Point defects in crystals that contain oxygen: calculated maximum atomic spin moment and defect formation energy

We calculate the maximum atomic spin moment and defect formation energy of 14 point defects in crystals that contain oxygen with PBE, using Quantum ESPRESSO 7.5, and collect the results in the table below.

| crystal | crystal structure | defect | max. spin moment of an atom (μB) | defect formation energy (eV) |
|---|---|---|---|---|
| CuScO2 | R-3m | Cu vacancy, cell of 27 atoms | 0.1 | 1.08 |
| Mg2ZnO3 | Immm | Zn vacancy, cell of 29 atoms | 0.2 | 4.54 |
| LiTa2AgO6 | R3 | Ta vacancy (site 2 of 2), cell of 39 atoms | 0.3 | 13.20 |
| BaTiO3 | R3m | Ti vacancy, −1.6% biaxial strain in the (0001) plane, cell of 34 atoms | 0.4 | 13.68 |
| AlGaO3 | Cm | Ga vacancy (6-fold site), cell of 29 atoms | 0.4 | 9.12 |
| Al2O3 | C2/m | Al vacancy (6-fold site), cell of 29 atoms | 0.4 | 12.12 |
| Si3GeO8 | Cmmm | F interstitial, cell of 25 atoms | 0.5 | 4.30 |
| Li2NbSbO6 | R3 | Li-on-Nb antisite, cell of 40 atoms | 0.6 | 11.60 |
| InAgO2 | R-3m | Ag-on-In antisite, cell of 28 atoms | 0.6 | 4.32 |
| ZrCd2O4 | spinel | Zr vacancy, cell of 27 atoms | 0.7 | 14.25 |
| LiNbO3 | R3c | Nb vacancy, cell of 39 atoms | 0.8 | 16.67 |
| TiVO4 | Cmmm | O vacancy (next to 1 Ti and 2 V), cell of 23 atoms | 1.0 | 3.12 |
| CrPdO2 | R-3m | C interstitial, cell of 29 atoms | 2.3 | 2.71 |
| AlFe2BiO6 | R3 | Al-on-Fe antisite (site 1 of 2), cell of 40 atoms | 3.6 | −4.00 |

Of all entries, the Al-on-Fe antisite in AlFe2BiO6 shows the largest maximum atomic spin moment (3.6 μB) and the Cu vacancy in CuScO2 the smallest (0.1 μB). This set of crystals shows no clear link between maximum atomic spin moment and defect formation energy. Each defect carries no charge. Atoms that enter or leave the crystal come from or go to the pure elements.